Table of electron affinity and minimum direct gap, calculated with HSE06 in VASP 6.6.1, covering 10 films with (100) faces. All crystal structures had first been relaxed with LDA.

| crystal | crystal structure | film | electron affinity (eV) | minimum direct gap (eV) |
|---|---|---|---|---|
| ScIn3Te4(100) | I-42m | 12.4 Å | 4.46 | 0.8 |
| NbAlO4(100) | Cmmm | 9.5 Å | 6.62 | 0.9 |
| IrSbS(100) | Pmn2_1 | 3.8 Å | 4.45 | 1.0 |
| In3SbAsP(100) | Imm2 | 6.5 Å | 4.43 | 1.3 |
| SiSn(100) | Pmma | 8.3 Å, H-capped | 3.16 | 1.7 |
| Pb5SeS4(100) | I4/mmm | 8.3 Å | 3.21 | 1.7 |
| Bi2Se3(100) | Pnma | 5.8 Å | 4.23 | 1.8 |
| GaInSb2(100) | Pmn2_1 | 8.8 Å | 3.58 | 1.9 |
| SiGe2(100) | Pmn2_1 | 7.8 Å, H-capped | 3.03 | 1.9 |
| Ga2S3(100) | Imm2 | 3.6 Å | 3.10 | 3.9 |

Of all entries, NbAlO4(100) shows the largest electron affinity (6.62 eV) and SiGe2(100) the smallest (3.03 eV). In crystals whose electron affinity is larger, the minimum direct gap is mostly smaller. GaInSb2(100) goes against this: its electron affinity is larger than that of SiSn(100) (3.58 eV against 3.16 eV), yet its minimum direct gap of 1.9 eV is larger than the 1.7 eV of SiSn(100). The electron affinity hardly differs between SiSn(100) (3.16 eV) and Ga2S3(100) (3.10 eV), yet the minimum direct gap does: 1.7 eV against 3.9 eV.